We calculated the bulk modulus and band gap of 11 crystals that contain sulfur with vdW-DF-cx, running the calculations in SIESTA. The table gathers the results.

| crystal | structure | bulk modulus (GPa) | band gap (eV) |
|---|---|---|---|
| SeS | C2 | 31.4 | 0.648 |
| GaInS2 | P-6m2 | 35.3 | 0.994 |
| GaInS2 | R3m | 32.3 | 0.943 |
| LiBiSO | P4/nmm | 71.6 | 1.411 |
| GaS | NiAs type | 70.7 | 0.000 |
| GePbSeS | R3m | 57.5 | 0.244 |
| GeS2 | I-42d | 25.9 | 1.826 |
| Ca2SeS | P4/mmm | 56.0 | 2.245 |
| PtSeS | P3m1 | 54.9 | 0.000 |
| Sc2GaInS6 | R3 | 83.6 | 1.587 |
| NbS2 | CdI2 type | 52.0 | 0.000 |

For band gap and bulk modulus, this table shows no clear relation.